**Computed formation energy, elastic constant C13 and elastic constant C11 for crystals that contain fluorine**

I computed the formation energy, elastic constant C13 and elastic constant C11 for 7 crystals that contain fluorine with PBE, using VASP, and collect the results in the following table.

```
crystal   structure  formation energy (eV/atom)  C13 (GPa)  C11 (GPa)
AlF3           R-3c                      -3.541         24        101
CsLaNF          R3m                      -1.819         23         98
BaGaAgF6       P312                      -2.690         37         76
BaNaGaF6       P312                      -3.117         36         74
CsNaF2       P4/mmm                      -2.457         14         43
CsAgF2       P4/mmm                      -1.636         18         42
Cs2ClF         R-3m                      -2.296         12         23
```

In most cases, the crystal with the higher elastic constant C11 also has the higher elastic constant C13. I note an exception in AlF3 and BaGaAgF6: AlF3 has the higher elastic constant C11 (101 GPa, against 76 GPa for BaGaAgF6), while its elastic constant C13 of 24 GPa is lower than the 37 GPa of BaGaAgF6. The elastic constant C13 ranges from 12 GPa for Cs2ClF up to 37 GPa for BaGaAgF6. Of the crystals in the table, 4 contain caesium. Their mean elastic constant C13 is 17 GPa, against 32 GPa for the remaining ones.